This section reports the formation energy and elastic constant C13 of 12 crystals that contain gold. The values were computed at the MACE-MPA-0 level using MACE. The column of mean atomic masses is derived from the formula, not from the calculations.

| crystal | structure | mean atomic mass (u) | formation energy (eV/atom) | C13 (GPa) |
|---|---|---|---|---|
| InAu6Sn | P4/mmm | 176.9 | -0.06 | 96 |
| InAu9SnSb | P4mm | 177.3 | -0.03 | 96 |
| AuPdSn2 | P-31m | 135.2 | -0.35 | 54 |
| AlAuSe2 | P3m1 | 95.5 | -0.35 | 48 |
| Cu5AuI6 | P3m1 | 106.3 | -0.23 | 27 |
| Li7AuO4 | R-3m | 25.8 | -1.46 | 21 |
| AlAuTe2 | P-3m1 | 119.8 | -0.13 | 49 |
| Zn4CdAu2Pt | R-3m | 120.4 | -0.23 | 60 |
| La2AgAu4Sn | R-3m | 161.5 | -0.67 | 60 |
| KNa2AuO2 | I4mm | 52.3 | -1.15 | 30 |
| LiAu2Sn2Pb | R3m | 140.9 | -0.26 | 40 |
| Zn4CdAu2Ir | R-3m | 120.0 | -0.12 | 63 |

The mean atomic mass and the elastic constant C13 tend to increase together. The tendency does not hold for LiAu2Sn2Pb and Zn4CdAu2Ir. Of the two, LiAu2Sn2Pb has the higher mean atomic mass, at 140.9 u compared with 120.0 u. Its elastic constant C13, however, is lower: 40 GPa compared with 63 GPa.